This table gathers calculated values of the density of states near the Fermi level and maximum atomic spin moment for 7 films that contain copper. All of them come from LDA calculations run in SIESTA. These calculations start from structures relaxed in a preceding step with PBEsol.

```
crystal,crystal structure,film,DOS within 0.2 eV of the Fermi level (states/eV per atom),max. spin moment of an atom (μB)
Co2NiCu2(001),Immm,6.2 Å,1.578,1.77
Ni2Cu3(100),C2/m,3.6 Å,1.121,0.44
NiCu3Ru(110),I4mm,3.6 Å,1.280,0.44
NiCu(001),C2/m,15.4 Å,1.150,0.23
Al2CoCu(110),P4/mmm,6.1 Å,0.579,0.02
Ti3Al3Cu3Ir(11-20),–,"8 Å, Ti at the surface",0.900,0.01
RbCuBr3(010),Pbcn,12.2 Å,0.737,0.00
```

The largest maximum atomic spin moment in this set belongs to Co2NiCu2(001) (1.77 μB), and the smallest maximum atomic spin moment belongs to RbCuBr3(010) (0.00 μB). In general, a higher density of states near the Fermi level goes along with a larger maximum atomic spin moment in these crystals, with some exceptions. The comparison between NiCu(001) and Ni2Cu3(100) departs from this pattern, since NiCu(001) has the higher density of states near the Fermi level, 1.150 states/eV per atom against 1.121 states/eV per atom, while its maximum atomic spin moment is smaller, 0.23 μB against 0.44 μB.